# Crystals that contain magnesium: calculated formation energy and mean nearest-neighbour distance

We calculated the formation energy and mean nearest-neighbour distance of 15 crystals that contain magnesium with PBEsol, using VASP, and collect the results in the table below.

| crystal | structure | formation energy (eV/atom) | mean nearest-neighbour distance (Å) |
|---|---|---|---|
| MgZn4HgO6 | Cm | -1.45 | 1.9865 |
| MgZn2HgO4 | Pm | -1.45 | 1.9979 |
| LiMg2Cd3O8 | R3m | -1.13 | 2.0458 |
| MgSc2O4 | spinel | -3.38 | 2.0483 |
| MgSnSeC | Aem2 | 0.15 | 2.2529 |
| MgCo4S6 | R-3 | -0.57 | 2.2599 |
| MgCd2Cu3P4 | P-42m | 0.01 | 2.4197 |
| MgHgSe10 | C2/m | -0.08 | 2.5087 |
| Mg2SeS | C2/c | -1.37 | 2.6124 |
| Mg4ZnSb | R-3m | -0.15 | 2.7394 |
| MgAg2 | cubic Laves | -0.10 | 2.8677 |
| MgSc2 | P6_3/mmc | 0.05 | 2.9999 |
| Mg10InPb | P-62m | -0.04 | 3.1442 |
| NaMg2 | Cmcm | 0.09 | 3.1773 |
| LuY3Mg2 | C2 | 0.04 | 3.3398 |

With a mean nearest-neighbour distance of 3.3398 Å, LuY3Mg2 stands at the upper end of the range, while MgZn4HgO6, at 1.9865 Å, marks the lower end. The formation energy and the mean nearest-neighbour distance are positively correlated: where the formation energy is higher, the mean nearest-neighbour distance is usually larger too.

Comparing MgSnSeC and MgAg2 shows a deviation from this behaviour, since MgSnSeC combines a higher formation energy (0.15 eV/atom against -0.10 eV/atom) with a mean nearest-neighbour distance that is smaller (2.2529 Å against 2.8677 Å). A further exception concerns MgCd2Cu3P4 and Mg4ZnSb: MgCd2Cu3P4 has the higher formation energy (0.01 eV/atom against -0.15 eV/atom), yet its mean nearest-neighbour distance of 2.4197 Å is smaller than the 2.7394 Å found for Mg4ZnSb.